This table covers 14 crystals of four elements. The columns give mean nearest-neighbour distance and shear modulus, calculated with MACE-MPA-0+D3(BJ) using MACE 0.3.16.

| crystal | mean nearest-neighbour distance (Å) | shear modulus (GPa) |
|---|---|---|
| YSc3AlN5 (R3m) | 2.2210 | 143.9 |
| YAlGa2O6 (R3) | 1.9499 | 78.0 |
| AlIn5WO12 (P1) | 1.9877 | 61.1 |
| Zn2GaIn3O8 (R-3m) | 2.0538 | 60.1 |
| LaYNb2O8 (C2) | 1.9852 | 54.8 |
| YAlGa2N4 (Cmm2) | 1.9584 | 51.5 |
| Sc2GaInO6 (P-3m1) | 2.0677 | 44.2 |
| Al2BSbAs2 (Cm) | 2.2563 | 30.5 |
| Al2GaInSb4 (P-42m) | 2.6813 | 22.7 |
| In4SbAs2P (P3m1) | 2.6371 | 20.1 |
| LiCuAg6O4 (C2) | 2.0581 | 20.1 |
| AlInSeS (Pm) | 2.4744 | 18.2 |
| MgCd2HgS4 (Cm) | 2.4919 | 13.9 |
| Li3NbTe3Se (R3m) | 2.5416 | 6.7 |

The highest shear modulus belongs to YSc3AlN5. The lowest belongs to Li3NbTe3Se. Where the mean nearest-neighbour distance is larger, the shear modulus is usually lower. One exception involves YSc3AlN5 and YAlGa2N4. Of the two, YSc3AlN5 has the larger mean nearest-neighbour distance, 2.2210 Å to 1.9584 Å. Its shear modulus, at 143.9 GPa, is higher than the 51.5 GPa of YAlGa2N4. The mean shear modulus is 82.0 GPa among the 4 crystals that contain yttrium. It is 29.8 GPa among the others.